### Poisson's ratio, shear modulus, bulk modulus and mean nearest-neighbour distance across a set of crystals of two elements

Each row of the table is one of 10 crystals of two elements, and the columns give the Poisson's ratio, shear modulus, bulk modulus and mean nearest-neighbour distance. These numbers were not measured but calculated, with PBE+D3(BJ) in CP2K.

| crystal | structure | Poisson's ratio | shear modulus (GPa) | bulk modulus (GPa) | mean nearest-neighbour distance (Å) |
|---|---|---|---|---|---|
| RbCl | rock salt | 0.28 | 8 | 16 | 3.313 |
| SrGa3 | Cu3Au type | 0.20 | 30 | 40 | 3.159 |
| InSn | NiAs type | 0.41 | 8 | 43 | 3.088 |
| TlAg | CsCl type | 0.47 | 4 | 53 | 3.073 |
| SbBr3 | C2/m | 0.28 | 6 | 12 | 2.846 |
| Ag2Hg | P6/mmm | 0.42 | 15 | 90 | 2.788 |
| InP | zinc blende | 0.29 | 31 | 65 | 2.558 |
| LiCl | rock salt | 0.20 | 28 | 37 | 2.515 |
| CdO | rock salt | 0.34 | 47 | 133 | 2.374 |
| AlN | zinc blende | 0.24 | 123 | 196 | 1.890 |

The crystal with the largest mean nearest-neighbour distance is RbCl (3.313 Å), and the one with the smallest mean nearest-neighbour distance is AlN (1.890 Å). As a rule, crystals with a higher shear modulus have a smaller mean nearest-neighbour distance, though the rule does not hold in every case. One exception is given by SrGa3 and SbBr3, with values of shear modulus of 30 GPa and 6 GPa and values of mean nearest-neighbour distance of 3.159 Å and 2.846 Å. Here the crystal with the higher shear modulus, SrGa3, has the larger mean nearest-neighbour distance. Likewise, RbCl and TlAg do not fit the tendency. The shear modulus of RbCl (8 GPa) is higher than that of TlAg (4 GPa), while the mean nearest-neighbour distance of RbCl (3.313 Å) is larger than the mean nearest-neighbour distance of TlAg (3.073 Å).